For 14 crystals that contain zinc, the elastic constant C13, elastic constant C33 and mean nearest-neighbour distance listed in the table are results of calculations carried out with UPET at the PET-OMAD-S level.

| crystal | C13 (GPa) | C33 (GPa) | mean nearest-neighbour distance (Å) |
|---|---|---|---|
| ZnPd (P4/mmm) | 134.9 | 177.1 | 2.626 |
| Zn4PbSe2S3 (I4mm) | 46.8 | 51.1 | 2.453 |
| Zn2TeSe (P-4m2) | 43.7 | 76.5 | 2.507 |
| Mg3Zn4HgS8 (R3m) | 43.1 | 115.2 | 2.355 |
| Ca2ZnN2 (I4/mmm) | 41.7 | 223.1 | 2.041 |
| Zn7CdTe2S6 (P3m1) | 39.6 | 119.9 | 2.366 |
| ZnInPS (R3m) | 38.5 | 126.9 | 2.393 |
| Mg2Zn3TeS4 (R3m) | 36.0 | 115.0 | 2.385 |
| Zn4Te2SeS (R3m) | 32.3 | 110.6 | 2.457 |
| MgZn2Te3 (P3m1) | 26.8 | 78.7 | 2.662 |
| ZnSiAsP (P3m1) | 26.6 | 153.3 | 2.283 |
| ZnInBiTe (R3m) | 22.7 | 74.8 | 2.743 |
| ZnTl2GeSe4 (I-42m) | 18.2 | 82.6 | 2.606 |
| ZnPbTeSe (P3m1) | 14.1 | 43.0 | 2.662 |

- On the whole, the elastic constant C33 and the mean nearest-neighbour distance move in opposite directions: where the elastic constant C33 is higher, the mean nearest-neighbour distance is usually smaller.
- One departure from the trend concerns ZnPd and Mg2Zn3TeS4. Although the elastic constant C33 of ZnPd is higher, at 177.1 GPa compared with 115.0 GPa, its mean nearest-neighbour distance is larger, 2.626 Å against 2.385 Å.
- Averaged over the 5 crystals that contain selenium, the elastic constant C33 is 72.8 GPa, while the other crystals average 131.6 GPa.